## Values of distance to the site's neighbours and change in volume per atom for tellurium-doped crystals

Below are 11 tellurium-doped crystals with their distance to the site's neighbours and change in volume per atom. The values come from calculations with PBEsol, run in VASP 6.6.1.

```
crystal    crystal structure                                                                defect  mean distance to neighbours (Å)  change in volume (%)
Al3AsP2                 P3m1                                            Te-doped, cell of 54 atoms                             2.67                 0.977
Li3ClO                 Pm-3m                                            Te-doped, cell of 40 atoms                             2.78                 3.089
LiMgSb          half-Heusler                                            Te-doped, cell of 24 atoms                             2.73                 0.965
KNa4CuSb2               R-3m                                            Te-doped, cell of 32 atoms                             2.46                 0.903
Sb4AsPS4                  Cm                                            Te-doped, cell of 30 atoms                             2.92                 2.430
Na3Bi                  Fm-3m                                            Te-doped, cell of 32 atoms                             3.29                 0.866
Mg2AsCl                 P3m1  Te-doped, −1.2% biaxial strain in the (0001) plane, cell of 36 atoms                             2.67                 2.091
AlGa5Sb6                P3m1                                            Te-doped, cell of 36 atoms                             2.75                 1.351
InCuSe2                I-42d                                            Te-doped, cell of 32 atoms                             2.65                 1.226
RbCu4S3               P4/mmm                                            Te-doped, cell of 32 atoms                             2.64                 2.727
In2AsP                 P-4m2                                            Te-doped, cell of 32 atoms                             2.88                 3.198
```

The change in volume per atom is largest for Te-doped In2AsP (3.198 %) and smallest for Te-doped Na3Bi (0.866 %). Sorting these crystals by distance to the site's neighbours gives no clear order in change in volume per atom. Compare Te-doped Li3ClO and Te-doped AlGa5Sb6. Their distance to the site's neighbours is almost equal (2.78 Å and 2.75 Å), but their change in volume per atom is not (3.089 % and 1.351 %).